## Calculated values of lattice parameter a, formation energy and density for crystals of space group Fm-3m that contain sulfur

For 8 crystals of space group Fm-3m that contain sulfur, the lattice parameter a, formation energy and density were calculated with PBE, using VASP, and are given in the following table. The mean atomic mass is determined by the formula alone and requires no calculation.

| crystal | a (Å) | formation energy (eV/atom) | mean atomic mass (u) | density (g/cm³) |
|---|---|---|---|---|
| Sr2CoWS6 | 9.4068 | −0.84 | 61 | 4.87 |
| Sr2ZnWS6 | 9.6345 | −0.91 | 62 | 4.58 |
| Na2TaNbS6 | 9.6684 | −0.83 | 51 | 3.76 |
| ScTaGe2S6 | 9.7157 | −0.35 | 56 | 4.08 |
| K2TaNbS6 | 9.7362 | −0.97 | 54 | 3.92 |
| Rb2TaNbS6 | 9.7858 | −0.97 | 64 | 4.52 |
| Cs2TaNbS6 | 9.8693 | −0.95 | 73 | 5.06 |
| Ba3WS6 | 10.5831 | −1.22 | 79 | 4.42 |

With respect to the lattice parameter a, the extremes are Ba3WS6 at 10.5831 Å and Sr2CoWS6 at 9.4068 Å. Crystals with a larger lattice parameter a tend to have a lower formation energy. A counterexample is provided by ScTaGe2S6 and Sr2CoWS6. The lattice parameter a is 9.7157 Å for ScTaGe2S6 and 9.4068 Å for Sr2CoWS6, so that of ScTaGe2S6 is larger. The formation energy is −0.35 eV/atom for ScTaGe2S6 and −0.84 eV/atom for Sr2CoWS6, so that of ScTaGe2S6 is higher.